## Band gap and formation energy across crystals that contain lanthanum

Below are 8 crystals that contain lanthanum. The band gap and formation energy in the table come from PBE calculations run in CP2K 2026.2. Unlike the other columns, the mean atomic mass comes from the formula, not from the calculations.

```
crystal    structure  mean atomic mass (u)  band gap (eV)  formation energy (eV/atom)
NaLaTi2O6     P4/mmm                  35.4           1.87                       -3.03
La2AlRuO6        R-3                  50.2           0.00                       -2.62
La2YScO6      P4/mmm                  50.8           1.83                       -3.12
LaSc2S4I      P4/mmm                  60.5           0.61                       -1.84
La2O3          P-3m1                  65.2           3.82                       -3.33
La2HfPbO6        R-3                  76.0           2.59                       -2.90
La7Co3        P6_3mc                 114.9           0.00                        0.00
LaPd2         P6/mmm                 117.2           0.00                       -0.72
```

The band gap and the formation energy tend to move in opposite directions in this table. An exception to this is La2HfPbO6 compared with La2YScO6. Its band gap is larger (2.59 eV against 1.83 eV), and still its formation energy (-2.90 eV/atom) is higher than that of La2YScO6 (-3.12 eV/atom). The mean band gap is 2.02 eV among the 5 crystals that contain oxygen and 0.20 eV among the others.